**Films that contain carbon compared by electron affinity and minimum direct gap**

We calculated the electron affinity and minimum direct gap for 11 films that contain carbon, using WC in SIESTA 5.4.2, and collected the results in the table that follows. All crystal structures had been relaxed with PBE before these calculations were run.

<table>
<tr><th>crystal</th><th>crystal structure</th><th>film</th><th>electron affinity (eV)</th><th>minimum direct gap (eV)</th></tr>
<tr><td>KCaCO3F(11-20)</td><td>P-6m2</td><td>5.2 Å</td><td>0.94</td><td>4.4</td></tr>
<tr><td>CaBe2CS(11-20)</td><td>P3m1</td><td>5.1 Å</td><td>1.90</td><td>1.3</td></tr>
<tr><td>SnC(110)</td><td>zinc blende</td><td>7.2 Å, H-capped</td><td>2.38</td><td>2.2</td></tr>
<tr><td>SiC(10-10)</td><td>P6_3mc</td><td>10.7 Å, H-capped</td><td>2.47</td><td>2.5</td></tr>
<tr><td>HfSiC2(11-20)</td><td>R3m</td><td>8.3 Å</td><td>2.87</td><td>0.8</td></tr>
<tr><td>TiSiC2(11-20)</td><td>P3m1</td><td>8.0 Å</td><td>3.50</td><td>0.8</td></tr>
<tr><td>Si4Ge2SnC3(11-20)</td><td>R3m</td><td>3.5 Å</td><td>4.04</td><td>0.7</td></tr>
<tr><td>Si2Ge2SnC(100)</td><td>Imm2</td><td>3.8 Å</td><td>4.05</td><td>1.1</td></tr>
<tr><td>Si2GeC(11-20)</td><td>R3m</td><td>3.5 Å</td><td>4.15</td><td>1.0</td></tr>
<tr><td>In2CO(11-20)</td><td>R3m</td><td>3.7 Å</td><td>4.53</td><td>1.1</td></tr>
<tr><td>HgSnCO(11-20)</td><td>R3m</td><td>10.9 Å</td><td>4.60</td><td>0.4</td></tr>
</table>

If you sort by electron affinity, the minimum direct gaps tend to drop as you go, so a larger electron affinity mostly goes with a smaller minimum direct gap. An exception is Si2Ge2SnC(100): its electron affinity is larger than that of HfSiC2(11-20) (4.05 eV against 2.87 eV), yet its minimum direct gap is larger (1.1 eV against 0.8 eV).